Data: mean nearest-neighbour distance and density of crystals of space group Imm2

Calculated mean nearest-neighbour distance and density of 8 crystals of space group Imm2 are given below. Method: PBEsol. Program: VASP. The mean atomic mass is not a calculated result. It follows from the formula.

| crystal | mean nearest-neighbour distance (Å) | mean atomic mass (u) | density (g/cm³) |
|---|---|---|---|
| B3PN2 | 1.640 | 15.2 | 3.309 |
| Na3P2NO6 | 1.682 | 20.1 | 2.262 |
| Al3SbN2 | 2.048 | 38.5 | 4.442 |
| TaVN2 | 2.122 | 65.0 | 11.236 |
| Zn2CdSe2S | 2.396 | 72.2 | 5.184 |
| MgCd2Te3 | 2.794 | 105.3 | 5.154 |
| Sb2As2Te4SeS | 2.882 | 101.5 | 6.427 |
| Cs2SnI4Br2 | 3.036 | 116.9 | 4.749 |

The mean nearest-neighbour distance of Cs2SnI4Br2, 3.036 Å, is the largest in the table. That of B3PN2, 1.640 Å, is the smallest. Mean nearest-neighbour distance and mean atomic mass tend to rise together: where mean nearest-neighbour distance is larger, mean atomic mass is mostly higher. Compare Sb2As2Te4SeS and MgCd2Te3: mean nearest-neighbour distance 2.882 Å against 2.794 Å, mean atomic mass 101.5 u against 105.3 u. Here the larger mean nearest-neighbour distance comes with a mean atomic mass that is lower.